**Overview of density, band gap and mean nearest-neighbour distance in crystals with the half-Heusler structure**

Below are the density, band gap and mean nearest-neighbour distance of 10 crystals with the half-Heusler structure. All values were calculated with r2SCAN using GPAW.

```
crystal  density (g/cm³)  band gap (eV)  mean nearest-neighbour distance (Å)
TaCoSi            10.135           1.46                                 2.42
TiPdSn             7.712           0.55                                 2.67
PbHF               7.615           0.36                                 2.52
LiAgSe             5.416           0.31                                 2.68
ScNiBi             8.671           0.27                                 2.69
ScAuSn             8.849           0.23                                 2.80
ScAgSn             6.627           0.00                                 2.81
AlCoGe             6.075           0.00                                 2.41
NiPtSi            10.796           0.00                                 2.41
ScCuSn             6.329           0.00                                 2.69
```

There is no clear link between density and band gap among these crystals.